The following table gives density of states near the Fermi level and volume per atom for 15 crystals that contain aluminium, as calculated by CP2K at the PBE+D4 level. Mean atomic mass is derived from the formula, not from the calculations.

\begin{tabular}{lrrr}
\hline
crystal & DOS within 0.2 eV of the Fermi level (states/eV per atom) & mean atomic mass (u) & volume per atom (Å³) \\
\hline
CaAlAgAs2 (Pmmm) & 0.345 & 64.95 & 26.5 \\
AlIn2Sb2N (P3m1) & 0.207 & 85.69 & 26.0 \\
SrZnAlSi2 (P3m1) & 0.357 & 47.23 & 21.9 \\
KAlTeS (Pmm2) & 0.061 & 56.44 & 31.7 \\
Al2In2SbAs2N (Pmm2) & 0.084 & 71.15 & 22.9 \\
AlBAs2 (P-3m1) & 0.340 & 46.91 & 17.5 \\
CaAlCuAs2 (Pmmm) & 0.356 & 56.09 & 24.9 \\
LiAl (Fd-3m) & 0.174 & 16.96 & 15.6 \\
Al2Cu (I4/mcm) & 0.335 & 39.17 & 14.4 \\
CaLiAlAs2 (Pmmm) & 0.450 & 44.77 & 25.9 \\
MgAl3 (Cmmm) & 0.355 & 26.31 & 17.3 \\
Al4Ag (I4/mmm) & 0.322 & 43.16 & 16.0 \\
Al2BSb2As (P3m1) & 0.095 & 63.87 & 23.9 \\
AlAg (C2/m) & 0.359 & 67.43 & 16.3 \\
Al4Cu (I4/mmm) & 0.328 & 34.29 & 14.7 \\
\hline
\end{tabular}

The values of density of states near the Fermi level give no clear indication of mean atomic mass here. Among the crystals listed, density of states near the Fermi level is highest for CaLiAlAs2 and lowest for KAlTeS, with 0.450 states/eV per atom and 0.061 states/eV per atom respectively.